**Minimum direct gaps computed for crystals that contain niobium**

What follows is a table of minimum direct gaps for 12 crystals that contain niobium, computed with PBEsol in CP2K. For the crystal structures, a relaxation with another method, r2SCAN, was done first. I should add that the mean atomic mass was not calculated in the runs. You get it from the formula alone.

| crystal | structure | mean atomic mass (u) | minimum direct gap (eV) |
|---|---|---|---|
| Y2TaNbO8 | C2 | 48.3 | 3.9 |
| NbAlO4 | C2/m | 30.6 | 3.8 |
| NbInO4 | P2/c | 45.3 | 3.3 |
| KBaNbSnO6 | F-43m | 48.4 | 3.2 |
| Ca2NbBiO6 | Amm2 | 47.8 | 3.1 |
| Na2TaNbO6 | R3 | 41.6 | 2.8 |
| MgTaNbO6 | P-42_1m | 43.8 | 2.4 |
| KBaHfNbO6 | F-43m | 54.4 | 2.4 |
| NaNbO3 | cubic perovskite | 32.8 | 2.4 |
| ScNbO4 | P-4m2 | 33.6 | 2.1 |
| BaNaTiNbO6 | F-43m | 39.7 | 1.6 |
| Ba2ScNbO6 | P4/mmm | 50.9 | 0.7 |

Of the crystals in the table, Y2TaNbO8 has the largest minimum direct gap (3.9 eV) and Ba2ScNbO6 the smallest minimum direct gap (0.7 eV). I could not find any clear connection between the mean atomic mass and the minimum direct gap in these crystals. Averaged over the 4 crystals that contain barium, the minimum direct gap is 2.0 eV. For the remaining crystals the mean is 3.0 eV.